### Results for point defects in crystals that contain rhodium: density of states near the Fermi level and maximum shift of a host atom

We ran r2SCAN calculations in VASP 6.6.1 for 10 point defects in crystals that contain rhodium, and the table gives their density of states near the Fermi level and maximum shift of a host atom.

| crystal | crystal structure | defect | DOS within 0.4 eV of the Fermi level (states/eV per atom) | max. shift of a host atom (Å) |
|---|---|---|---|---|
| BaRh2 | cubic Laves | C interstitial, cell of 25 atoms | 1.0 | 0.20 |
| AlAgRhRu | F-43m | Ru vacancy, cell of 31 atoms | 1.0 | 0.26 |
| TiRh3 | Cu3Au type | Ti vacancy, cell of 31 atoms | 0.9 | 0.02 |
| CaRh2 | cubic Laves | N interstitial, cell of 25 atoms | 0.8 | 0.36 |
| RhTe2 | Pa-3 | Te vacancy, cell of 23 atoms | 0.6 | 0.31 |
| Al4RhRu3 | Im-3m | Ru vacancy, cell of 31 atoms | 0.5 | 0.04 |
| Li2GaRh | F-43m | Rh-on-Ga antisite, cell of 32 atoms | 0.4 | 0.04 |
| Rh2As | antifluorite | Rh interstitial, cell of 25 atoms | 0.4 | 0.06 |
| LaRhSi3 | I4mm | Si interstitial, cell of 26 atoms | 0.3 | 1.05 |
| Al2RhIr | P4/mmm | Ir vacancy, cell of 31 atoms | 0.2 | 0.12 |

The Si interstitial in LaRhSi3 tops the table in maximum shift of a host atom with 1.05 Å, while the Ti vacancy in TiRh3 comes last with 0.02 Å. We see no clear relation between the density of states near the Fermi level and the maximum shift of a host atom here.